All values in this table were calculated with r2SCAN+D3(BJ)-ATM, using the unnamed code. It covers the mean nearest-neighbour distance, band gap, electron affinity and ionisation energy of 6 films that contain strontium.

```
crystal            crystal structure    film  mean nearest-neighbour distance (Å)  band gap (eV)  electron affinity (eV)  ionisation energy (eV)
SrF2(311)                   fluorite   8.8 Å                                2.361          5.881                     1.0                   6.842
SrCl2(100)                      Pnnm   6.6 Å                                2.819          5.824                     1.9                   7.734
SrCa4O5(010)                    C2/m   6.8 Å                                2.245          2.600                     1.1                   3.656
Sr2ZnAsP(110)                 Cmc2_1   8.2 Å                                2.583          1.395                     1.6                   3.027
SrCu2S2(101)                  I4/mmm  10.7 Å                                2.440          1.029                     3.5                   4.527
Sr2ZnCu2S2O2(100)             I4/mmm   4.0 Å                                2.202          0.390                     1.6                   1.968
```

As a rule, where the ionisation energy was higher, the band gap was larger too. Against the tendency, SrCl2(100) shows a higher ionisation energy than SrF2(311) (7.734 eV vs. 6.842 eV), while its band gap is smaller (5.824 eV vs. 5.881 eV). The band gap ranged from 0.390 eV for Sr2ZnCu2S2O2(100) to 5.881 eV for SrF2(311).